### Computed data for films with (11-20) faces: surface energy and mean nearest-neighbour distance

Listed below are the surface energy and mean nearest-neighbour distance of 9 films with (11-20) faces. All values were calculated with MACE-MPA-0 in MACE.

<table>
<tr><th>crystal</th><th>crystal structure</th><th>film</th><th>surface energy (J/m²)</th><th>mean nearest-neighbour distance (Å)</th></tr>
<tr><td>Zr(11-20)</td><td>hcp</td><td>8.0 Å</td><td>1.6</td><td>3.072</td></tr>
<tr><td>Hf2CoAuSn2(11-20)</td><td>R3m</td><td>8.8 Å</td><td>1.5</td><td>2.600</td></tr>
<tr><td>Al2SbAs(11-20)</td><td>R3m</td><td>6.3 Å</td><td>0.5</td><td>2.493</td></tr>
<tr><td>Al2AsP(11-20)</td><td>R-3m</td><td>16.4 Å</td><td>0.7</td><td>2.484</td></tr>
<tr><td>CoAg(11-20)</td><td>WC type</td><td>8.1 Å</td><td>0.7</td><td>2.481</td></tr>
<tr><td>AlNi(11-20)</td><td>P3m1</td><td>6.8 Å</td><td>1.4</td><td>2.367</td></tr>
<tr><td>TiNbC2(11-20)</td><td>R-3m</td><td>7.7 Å</td><td>3.0</td><td>2.119</td></tr>
<tr><td>NbN(11-20)</td><td>WC type</td><td>5.9 Å</td><td>2.4</td><td>2.119</td></tr>
<tr><td>AlAuO2(11-20)</td><td>R-3m</td><td>5.8 Å</td><td>1.1</td><td>1.897</td></tr>
</table>

Across the table, the mean nearest-neighbour distance gives no clear indication of the surface energy. The mean nearest-neighbour distance ranges from 1.897 Å for AlAuO2(11-20) to 3.072 Å for Zr(11-20).